# Crystals of space group Pmm2: calculated minimum optical phonon frequency, Young's modulus and volume per atom

This table contains 8 crystals of space group Pmm2. Their minimum optical phonon frequency, Young's modulus and volume per atom were computed in UPET with PET-MAD-S 1.6.

| crystal | min. optical phonon at Γ (cm⁻¹) | Young's modulus (GPa) | volume per atom (Å³) |
|---|---|---|---|
| MgCdHg2Te4 | 18 | 30.11 | 34.96 |
| KYPt2As2 | 43 | 53.96 | 21.95 |
| Al2In2Bi3P | 34 | 59.10 | 31.68 |
| Al4SbAs2P | 72 | 94.70 | 23.79 |
| AlIn3SbN3 | 75 | 109.12 | 17.89 |
| Sn5C3 | 59 | 117.88 | 19.55 |
| MgGa2GeN4 | 144 | 245.09 | 11.64 |
| TaWMo4P6 | 117 | 310.69 | 14.67 |

For TaWMo4P6 a Young's modulus of 310.69 GPa was obtained, the highest in the set, and for MgCdHg2Te4 one of 30.11 GPa, the lowest. A tendency is seen for the Young's modulus to rise with the minimum optical phonon frequency: a higher minimum optical phonon frequency mostly goes with a higher Young's modulus. An exception is found in KYPt2As2 and Al2In2Bi3P: the minimum optical phonon frequency of KYPt2As2 is higher (43 cm⁻¹ against 34 cm⁻¹), yet its Young's modulus is lower (53.96 GPa against 59.10 GPa).